The following table summarises calculated density and volume per atom for 15 crystals of space group P-6m2, obtained with PBE in the unnamed plane-wave code. The mean atomic mass given in the table is not a calculated result but follows directly from the chemical formula.

```
crystal	density (g/cm³)	volume per atom (Å³)	mean atomic mass (u)
Na3Rh	1.83	38.9	43.0
YAl3F7	2.40	19.0	27.5
ZnBe2O3	3.14	11.6	21.9
Ga3I2	3.38	45.6	92.6
Mg2Ge2N	3.51	19.7	41.6
SnSe4	3.54	40.8	86.9
AlInAsP3	3.58	23.9	51.6
Mn2AlCu3	4.18	21.7	54.6
AlIn2N3	4.21	19.6	49.8
Zn5O3	4.92	15.8	46.9
LaPSe4	5.94	22.6	81.0
Mo2Se3	6.45	22.1	85.8
NbMo3Te8	6.95	27.9	116.8
Fe5Pt	10.82	12.1	79.1
BaTa2Cu	11.14	21.0	140.7
```

At 11.14 g/cm³, the density of BaTa2Cu is highest among these crystals, and at 1.83 g/cm³, that of Na3Rh is lowest. In these crystals, a higher mean atomic mass generally goes along with a higher density. A counterexample is provided by Ga3I2, whose mean atomic mass of 92.6 u is higher than the 46.9 u of Zn5O3, while its density of 3.38 g/cm³ is lower than that of Zn5O3, which is 4.92 g/cm³. Why is Ga3I2 less dense than Zn5O3, when its atoms are heavier? The explanation lies in the volumes: each atom of Ga3I2 occupies 45.6 Å³, each atom of Zn5O3 only 15.8 Å³, and since density is mean atomic mass over volume per atom, this difference decides the outcome.

With PBE, volumes are usually a little too large compared with measurement, and densities correspondingly a little too low.